Computed defect formation energy and maximum shift of a host atom of point defects in crystals that contain strontium

All values in the table below are results of calculations with SevenNet-0+D3(BJ) in SevenNet 0.13.0. They give the defect formation energy and maximum shift of a host atom of 13 point defects in crystals that contain strontium.

| crystal | crystal structure | defect | defect formation energy (eV) | max. shift of a host atom (Å) |
|---|---|---|---|---|
| Sr2Ta2O7 | Fd-3m | Sr vacancy, cell of 43 atoms | 8.499 | 0.12 |
| BaSrTi2O6 | R3m | Ba interstitial, cell of 31 atoms | 5.969 | 1.51 |
| Ba3SrTa2O9 | P-3m1 | Ta vacancy, cell of 29 atoms | 16.751 | 0.53 |
| SrBi2O6 | P-31m | O vacancy, cell of 26 atoms | 1.720 | 0.27 |
| NaSrIn3P4 | P-43m | In vacancy, cell of 35 atoms | 2.129 | 1.20 |
| SrN6 | Fddd | N vacancy (2-fold site), cell of 55 atoms | −0.473 | 0.66 |
| Sr2NCl | R-3m | Sr vacancy, +1% biaxial strain in the (0001) plane, cell of 27 atoms | 3.300 | 0.30 |
| BaSrHf2O6 | Cmmm | Hf vacancy, cell of 29 atoms | 16.844 | 0.41 |
| Sr6AlGaN6 | P-6 | N vacancy (next to 1 Ga), cell of 27 atoms | 1.162 | 0.22 |
| SrSO3 | P2_1/m | O vacancy (site 1 of 2), cell of 29 atoms | 3.655 | 0.23 |
| SrHfO3 | Pnma | H interstitial, cell of 41 atoms | 1.810 | 0.14 |
| SrZnSbF | P4/nmm | F vacancy, cell of 31 atoms | 5.388 | 0.17 |
| SrCaF4 | R-3m | F interstitial, cell of 25 atoms | 0.134 | 0.13 |

The defect formation energy gives no reliable indication of the maximum shift of a host atom in this set. A mean defect formation energy of 13.188 eV is found for the 3 crystals that contain barium, and one of 2.732 eV for the rest. The highest defect formation energy in the table belongs to the Hf vacancy in BaSrHf2O6, with 16.844 eV, and the lowest to the N vacancy in SrN6, with −0.473 eV. Only neutral defects are treated, and the pure elements serve as the source and sink of the exchanged atoms.